Below are 11 germanium-doped crystals that contain silicon with their distance to the site's neighbours, substitution energy, change in volume per atom and density of states near the Fermi level, calculated with PBEsol using the unnamed code.

```
crystal   crystal structure                                                               defect  mean distance to neighbours (Å)  substitution energy (eV)  change in volume (%)  DOS within 0.4 eV of the Fermi level (states/eV per atom)
Si5C                  I-4m2                                           Ge-doped, cell of 54 atoms                            2.316                      0.17                  0.22                                                      0.107
ZrTiSi4                Amm2                                           Ge-doped, cell of 30 atoms                            2.753                      0.23                  0.54                                                      0.290
CoNi3Si4                 Pm                                           Ge-doped, cell of 32 atoms                            2.440                      0.58                  0.69                                                      0.290
ZrTiSi2              Pmn2_1                                           Ge-doped, cell of 32 atoms                            2.662                      0.32                  0.41                                                      0.367
LaRhSi                P2_13                                           Ge-doped, cell of 24 atoms                            2.386                      0.29                  0.55                                                      0.471
FeSi              CsCl type                                           Ge-doped, cell of 32 atoms                            2.394                      1.29                  0.85                                                      0.497
HfNi2Si2             I4/mmm                                           Ge-doped, cell of 45 atoms                            2.308                      0.74                  0.43                                                      0.540
W2Mo3Si3               Ibam                                           Ge-doped, cell of 32 atoms                            2.585                      1.05                  0.51                                                      0.588
Cr3Si                 Pm-3n                                           Ge-doped, cell of 32 atoms                            2.523                      0.91                  0.54                                                      0.683
ThTc2Si2             I4/mmm  Ge-doped, +1.6% biaxial strain in the (001) plane, cell of 25 atoms                            2.493                      0.52                  0.52                                                      0.869
Fe5SiB2              I4/mcm                                           Ge-doped, cell of 32 atoms                            2.408                      1.00                  0.97                                                      0.910
```

Ge-doped Fe5SiB2 has the highest density of states near the Fermi level in the table, at 0.910 states/eV per atom. Ge-doped Si5C has the lowest density of states near the Fermi level, at 0.107 states/eV per atom. As a rule, a higher density of states near the Fermi level comes with a higher substitution energy here, with some exceptions. Ge-doped ThTc2Si2 and Ge-doped FeSi are an exception. Ge-doped ThTc2Si2 has a higher density of states near the Fermi level than Ge-doped FeSi (0.869 states/eV per atom and 0.497 states/eV per atom), but a lower substitution energy (0.52 eV and 1.29 eV). Ge-doped LaRhSi and Ge-doped CoNi3Si4 are another exception. Ge-doped LaRhSi has the higher density of states near the Fermi level (0.471 states/eV per atom against 0.290 states/eV per atom), yet its substitution energy is lower than that of Ge-doped CoNi3Si4: 0.29 eV against 0.58 eV. We consider neutral defects only. Atoms removed or added are exchanged with the pure elements.